The table below lists the mean nearest-neighbour distance, formation energy and band gap of 17 crystals that contain zinc, calculated with rev-vdW-DF2 in CP2K 2026.2.

```
crystal             mean nearest-neighbour distance (Å)  formation energy (eV/atom)  band gap (eV)
ZnSnN2 (R3m)                                      2.070                        0.09           0.00
ZnAg3 (Cu3Au type)                                2.874                       -0.03           0.00
ZnCdSn2As4 (I-4)                                  2.572                       -0.11           0.00
Sc3Zn (Cu3Au type)                                3.086                       -0.12           0.00
Zn3SnTe4 (P4/mmm)                                 2.879                       -0.18           0.00
Zn3MoN4 (Pmn2_1)                                  1.941                       -0.34           2.09
ZnTe (zinc blende)                                2.677                       -0.42           0.94
Zn3WN4 (Pmn2_1)                                   1.939                       -0.43           2.44
ZnCdSe2 (P3m1)                                    2.536                       -0.60           0.47
ZnS (NiAs type)                                   2.559                       -0.63           0.29
ZnCd3Se3S (R3m)                                   2.504                       -0.65           0.56
ZnS (P6_222)                                      2.391                       -0.77           1.32
Zn3Cd2SeS4 (R3m)                                  2.415                       -0.78           0.94
CdZnS2 (P3m1)                                     2.407                       -0.80           1.14
ZnAl2Se4 (I-4)                                    2.433                       -0.85           2.11
ZnS (wurtzite)                                    2.351                       -0.92           1.93
Mg3ZnSe4 (P-43m)                                  2.541                       -1.07           1.90
```

In most cases, a larger band gap is accompanied by a smaller mean nearest-neighbour distance. The tendency does not hold for Mg3ZnSe4 and ZnSnN2. The band gap is 1.90 eV for Mg3ZnSe4 and 0.00 eV for ZnSnN2, but the mean nearest-neighbour distance of Mg3ZnSe4, 2.541 Å, is larger than the 2.070 Å of ZnSnN2. The largest mean nearest-neighbour distance in the table belongs to Sc3Zn, at 3.086 Å, while the smallest is that of Zn3WN4, at 1.939 Å. With values of 2.09 eV and 2.11 eV, Zn3MoN4 and ZnAl2Se4 are nearly alike in band gap, whereas their mean nearest-neighbour distance of 1.941 Å and 2.433 Å sets them clearly apart.